**Computed ionisation energy, surface energy and band gap for a set of films with (11-20) faces**

For each of the 12 films with (11-20) faces below, the ionisation energy, surface energy and band gap were calculated with PBEsol, using VASP.

| crystal | crystal structure | film | ionisation energy (eV) | surface energy (J/m²) | band gap (eV) |
|---|---|---|---|---|---|
| MnHgSeS(11-20) | P3m1 | 6.2 Å | 4.91 | 0.333 | 0.251 |
| SnPbTeSe(11-20) | R3m | 6.6 Å | 4.43 | 0.451 | 0.344 |
| NaSbTeSe(11-20) | R3m | 6.3 Å | 4.62 | 0.493 | 0.620 |
| CdPb3Te4(11-20) | R-3m | 11.2 Å | 4.73 | 0.379 | 0.630 |
| Hg2TeSe(11-20) | R3m | 6.7 Å | 5.07 | 0.193 | 0.664 |
| SnPb4Te5(11-20) | R-3m | 9.1 Å | 4.67 | 0.325 | 0.697 |
| CdPb4Te4S(11-20) | R3m | 4.4 Å | 4.91 | 0.214 | 1.229 |
| Tl2BrCl(11-20) | R-3m | 6.8 Å | 5.21 | 0.216 | 1.742 |
| AlTlSeS(11-20) | R3m | 5.5 Å | 5.44 | 0.302 | 2.041 |
| ScZnGaO4(11-20) | R3m | 6.5 Å | 6.21 | 1.104 | 2.695 |
| AlN(11-20) | wurtzite | 9.3 Å | 5.90 | 2.428 | 3.011 |
| Al3GaO6(11-20) | R-3 | 9.7 Å | 7.43 | 1.712 | 3.131 |

The ionisation energy is highest for Al3GaO6(11-20), at 7.43 eV, and lowest for SnPbTeSe(11-20), at 4.43 eV. On the whole, the ionisation energy tends to be higher where the band gap is larger. The tendency does not hold for SnPb4Te5(11-20) and MnHgSeS(11-20). Although SnPb4Te5(11-20) has a larger band gap (0.697 eV, against 0.251 eV for MnHgSeS(11-20)), its ionisation energy of 4.67 eV is lower than the 4.91 eV of MnHgSeS(11-20).